In the table, calculated values of the bulk modulus, Poisson's ratio, volume per atom and transverse speed of sound are given for 14 crystals that contain carbon. The calculations were performed with UPET at the PET-OMat-S level.

| crystal | structure | bulk modulus (GPa) | Poisson's ratio | volume per atom (Å³) | transverse speed of sound (km/s) |
|---|---|---|---|---|---|
| Si5Ge4PbC2 | Cm | 81.87 | 0.23 | 19.018 | 3.4 |
| Al8Ge3C3 | C2/m | 86.99 | 0.34 | 16.270 | 3.0 |
| Zr3CN2 | C2/m | 234.34 | 0.24 | 12.440 | 4.6 |
| TaSiC2 | Pm | 195.43 | 0.34 | 12.389 | 3.0 |
| ZrHf5CN5 | Cm | 246.87 | 0.25 | 11.899 | 3.4 |
| Ni3Pd3C2 | C2 | 174.27 | 0.37 | 11.624 | 2.3 |
| Hf2TaNb2CN4 | Cm | 262.95 | 0.30 | 11.444 | 3.2 |
| Nb2Cr2C3 | I4/mmm | 225.04 | 0.29 | 11.184 | 4.0 |
| HfMoCN | R3m | 271.14 | 0.27 | 11.165 | 3.7 |
| CdCoC2O6 | R-3 | 102.33 | 0.32 | 10.803 | 3.1 |
| Mg3NiC4 | Immm | 120.35 | 0.25 | 10.777 | 4.6 |
| Co3C | R-3c | 213.29 | 0.34 | 9.635 | 3.1 |
| VWCN | P2/m | 337.85 | 0.28 | 9.597 | 3.9 |
| V3CN2 | C2/m | 293.85 | 0.27 | 8.861 | 5.2 |

The Poisson's ratio ranges from 0.23 for Si5Ge4PbC2 to 0.37 for Ni3Pd3C2. Where the Poisson's ratio is higher, the transverse speed of sound is mostly lower. Not every pair fits. For V3CN2 the Poisson's ratio is 0.27 and the transverse speed of sound is 5.2 km/s. For Si5Ge4PbC2 they are 0.23 and 3.4 km/s. The transverse speed of sound of V3CN2 is higher, although its Poisson's ratio is higher. A further exception is observed for Nb2Cr2C3 and ZrHf5CN5: the Poisson's ratio of Nb2Cr2C3 is higher (0.29 against 0.25), but its transverse speed of sound is higher than that of ZrHf5CN5 (4.0 km/s against 3.4 km/s). A mean Poisson's ratio of 0.27 is obtained for the 6 crystals that contain nitrogen, compared with 0.31 for the rest.